# Crystals that contain strontium: minimum optical phonon frequency and band gap

For 8 crystals that contain strontium, we worked out the minimum optical phonon frequency and band gap. The method was vdW-DF-cx, and the program was SIESTA. The table shows the values.

```
crystal                    min. optical phonon at Γ (cm⁻¹)  band gap (eV)
RbSr3AsSe2 (P4/mmm)                                  25.27           0.00
BaSrF4 (P4/nmm)                                      63.83           6.70
SrBi2O6 (P-31m)                                      69.31           0.86
SrCaF4 (P4/nmm)                                      80.66           7.04
Sr2PH (P3m1)                                        100.17           1.67
SrLi2 (cubic Laves)                                 101.19           0.00
SrNbO3 (cubic perovskite)                           106.21           0.00
SrMgGe (half-Heusler)                               165.29           0.86
```

The band gap does not tell us much about the minimum optical phonon frequency in this table. There is no clear pattern.